### Crystals that contain tin: formation energy and mean nearest-neighbour distance

Here we have 14 crystals that contain tin, and the table gives their formation energy and mean nearest-neighbour distance as we calculate them with LDA in SIESTA. One column is not a calculated result: the mean atomic mass, which we read off the formula.

| crystal | structure | mean atomic mass (u) | formation energy (eV/atom) | mean nearest-neighbour distance (Å) |
|---|---|---|---|---|
| CaSnO3 | cubic perovskite | 41.4 | -2.3868 | 2.1686 |
| MgSn3O4 | P4mm | 55.6 | -1.8413 | 2.0805 |
| Si2Ge2Sn | Cm | 64.0 | 0.0672 | 2.4306 |
| SiGe2Sn3C2 | P3m1 | 69.2 | 0.5444 | 2.1993 |
| Ti2Sn | P6_3/mmc | 71.5 | -0.3992 | 2.7161 |
| MgSnTeS | Pmn2_1 | 75.7 | -0.8182 | 2.7422 |
| SnSeS | P2_1/m | 76.6 | -0.4891 | 2.6349 |
| TiSnSe4 | Imma | 80.4 | -0.7180 | 2.5808 |
| GeSn | zinc blende | 95.7 | 0.0239 | 2.6387 |
| SnPbPCl | P2/m | 98.1 | -0.5545 | 2.8577 |
| In2NiSn | Heusler | 101.8 | 0.3575 | 2.9665 |
| InAg5SnSb | Pmm2 | 111.8 | 0.0659 | 2.8845 |
| Sn2Te3Se | P-6m2 | 116.5 | -0.0974 | 2.9790 |
| HfSnPbC | R3m | 129.1 | 0.2697 | 2.3252 |

Sn2Te3Se has the largest mean nearest-neighbour distance in the table, 2.9790 Å, and MgSn3O4 has the smallest, 2.0805 Å. Mean atomic mass and mean nearest-neighbour distance tend to move together here: a higher mean atomic mass usually comes with a larger mean nearest-neighbour distance. One exception shows up with HfSnPbC and MgSnTeS: HfSnPbC has the higher mean atomic mass (129.1 u against 75.7 u), and still its mean nearest-neighbour distance is smaller, 2.3252 Å against 2.7422 Å.